This brief records the effective hole mass and minimum direct gap calculated for 12 crystals with the rock-salt structure. All values came from GLLB-SC calculations run in GPAW 26.7.0. Structure relaxation had been done earlier with PBEsol.

```
crystal  hole mass (mₑ)  minimum direct gap (eV)
CaO                 0.8                     7.60
RbI                 1.3                     7.35
MgS                 0.6                     6.36
SrS                 0.6                     5.28
CaSe                0.5                     4.88
SrSe                0.5                     4.83
BaS                 0.7                     4.48
AgCl                0.7                     4.44
BaSe                0.5                     4.13
TlCl                0.5                     4.06
SrTe                0.4                     4.05
BaTe                0.4                     3.47
```

Crystals with a larger effective hole mass mostly had a larger minimum direct gap as well. Against this, AgCl had a larger effective hole mass than CaSe (0.7 mₑ and 0.5 mₑ), while its minimum direct gap was smaller (4.44 eV and 4.88 eV). BaS and MgS formed a further exception. BaS had the larger effective hole mass (0.7 mₑ against 0.6 mₑ), yet its minimum direct gap was smaller (4.48 eV against 6.36 eV). The minimum direct gap was largest for CaO, with 7.60 eV, and smallest for BaTe, with 3.47 eV. The series SrS 5.28 eV, SrSe 4.83 eV, SrTe 4.05 eV differed in one element only, taken down a group, and the minimum direct gap dropped at each step. The mean minimum direct gap was 4.03 eV for the 3 crystals that contain barium and 5.43 eV for all other entries.